For 11 crystals that contain titanium I calculated the density, Poisson's ratio, mean nearest-neighbour distance and Debye temperature with r2SCAN+rVV10, using VASP. The results are in the table.

```
crystal             density (g/cm³)  Poisson's ratio  mean nearest-neighbour distance (Å)  elastic Debye temperature (K)
TiO (Pm-3m)                     4.8           0.4293                               2.0277                         403.20
TiSiC2 (P-4m2)                  3.5           0.3398                               1.9388                         654.13
TiAlRu2 (Heusler)               8.3           0.3059                               2.6178                         488.45
TiNi3 (Cu3Au type)              8.2           0.2848                               2.5213                         540.24
TiRu (CsCl type)                8.6           0.2808                               2.6538                         515.78
TiAs (rock salt)                5.9           0.2591                               2.5827                         450.82
SrTi2PbO6 (Fm-3m)               6.7           0.2548                               2.1210                         594.68
BaSrTi2O6 (Fm-3m)               5.6           0.2323                               2.1371                         668.35
TiN (rock salt)                 5.4           0.2243                               2.1159                         954.34
TiC (rock salt)                 4.9           0.2063                               2.1625                         958.95
TiMoN2 (Imm2)                   7.3           0.2041                               2.1494                         903.66
```

There was a general tendency for a higher Debye temperature to go with a lower Poisson's ratio. TiSiC2 and TiAs did not fit this. The Debye temperature of TiSiC2 was higher (654.13 K against 450.82 K), but its Poisson's ratio was higher, 0.3398 against 0.2591. In terms of Debye temperature, TiC was at the top with 958.95 K and TiO at the bottom with 403.20 K.